For 6 crystals that contain sulfur, this entry gives basal-plane phonon-limited resistivity at 300 K, formation energy and mean nearest-neighbour distance as obtained from r2SCAN calculations in the unnamed plane-wave code.

```
crystal          basal-plane phonon-limited resistivity at 300 K (μΩ cm)  formation energy (eV/atom)  mean nearest-neighbour distance (Å)
Sc2GeS (R-3m)                                                         24                     -1.5483                                2.690
Lu3Sb2S (P-3m1)                                                       33                     -1.4701                                2.895
Sc3Sb2S (P-3m1)                                                       34                     -1.4226                                2.801
In2Ni3S2 (R-3m)                                                       20                     -0.4989                                2.310
Y3Sb2S (P-3m1)                                                        34                     -1.6724                                2.968
La3Sb2S (P-3m1)                                                       42                     -1.8116                                3.143
```

Of the crystals listed, La3Sb2S has the highest basal-plane phonon-limited resistivity at 300 K, 42 μΩ cm, and In2Ni3S2 the lowest, 20 μΩ cm. Crystals with a higher basal-plane phonon-limited resistivity at 300 K tend to have a larger mean nearest-neighbour distance as well. Compared with Lu3Sb2S, Sc3Sb2S has a higher basal-plane phonon-limited resistivity at 300 K, 34 μΩ cm against 33 μΩ cm. Even so, its mean nearest-neighbour distance of 2.801 Å is smaller than that of Lu3Sb2S, 2.895 Å.